Calculated formation energy, density of states near the Fermi level, mean nearest-neighbour distance and density of crystals that contain tin

All formation energy, density of states near the Fermi level, mean nearest-neighbour distance and density values in the following table come from PW91 calculations in SIESTA 5.4.2. The table covers 14 crystals that contain tin.

<table>
<tr><th>crystal</th><th>structure</th><th>formation energy (eV/atom)</th><th>DOS within 0.2 eV of the Fermi level (states/eV per atom)</th><th>mean nearest-neighbour distance (Å)</th><th>density (g/cm³)</th></tr>
<tr><td>Nb2SnC</td><td>P6_3/mmc</td><td>-0.4766</td><td>0.45</td><td>2.409</td><td>8.12</td></tr>
<tr><td>Cs2SiSnO4</td><td>P-3m1</td><td>-1.2934</td><td>0.39</td><td>2.448</td><td>5.75</td></tr>
<tr><td>Ir3Sn2S2</td><td>R-3m</td><td>-0.2475</td><td>0.38</td><td>2.492</td><td>11.11</td></tr>
<tr><td>Ni3AuSn4</td><td>P2/m</td><td>-0.1182</td><td>0.55</td><td>2.594</td><td>9.23</td></tr>
<tr><td>NiCuPdSn</td><td>F-43m</td><td>-0.1805</td><td>0.50</td><td>2.684</td><td>9.68</td></tr>
<tr><td>CuAu3Sn4</td><td>C2/m</td><td>-0.0664</td><td>0.35</td><td>2.775</td><td>10.19</td></tr>
<tr><td>HgSnS2</td><td>P4/mmm</td><td>-0.5099</td><td>0.22</td><td>2.828</td><td>7.01</td></tr>
<tr><td>CdSnS2</td><td>P4/mmm</td><td>-0.6064</td><td>0.17</td><td>2.830</td><td>5.40</td></tr>
<tr><td>SiSn2Pb5</td><td>R3m</td><td>0.2638</td><td>0.27</td><td>2.878</td><td>6.86</td></tr>
<tr><td>LiMgAuSn</td><td>F-43m</td><td>-0.4137</td><td>0.19</td><td>2.908</td><td>7.61</td></tr>
<tr><td>Au5Sn</td><td>R32</td><td>-0.0363</td><td>0.28</td><td>2.945</td><td>16.27</td></tr>
<tr><td>BaSn2P2</td><td>I4/mmm</td><td>-0.2901</td><td>0.46</td><td>2.953</td><td>5.02</td></tr>
<tr><td>Ag2AuSn</td><td>Pmm2</td><td>-0.0483</td><td>0.27</td><td>2.971</td><td>11.24</td></tr>
<tr><td>SnSb</td><td>P4/mmm</td><td>0.0364</td><td>0.57</td><td>3.104</td><td>6.62</td></tr>
</table>

The density of states near the Fermi level ranges from 0.17 states/eV per atom for CdSnS2 up to 0.57 states/eV per atom for SnSb. Sorting the table by formation energy does not bring the density of states near the Fermi level values into any recognizable order. The 3 crystals that contain sulfur have a mean density of states near the Fermi level of 0.26 states/eV per atom. For the others the mean is 0.39 states/eV per atom. PW91 usually gives volumes slightly larger than measured, and so densities that are slightly too low. Keep in mind that these calculations say nothing about whether each crystal can actually be made. Some are known only on paper.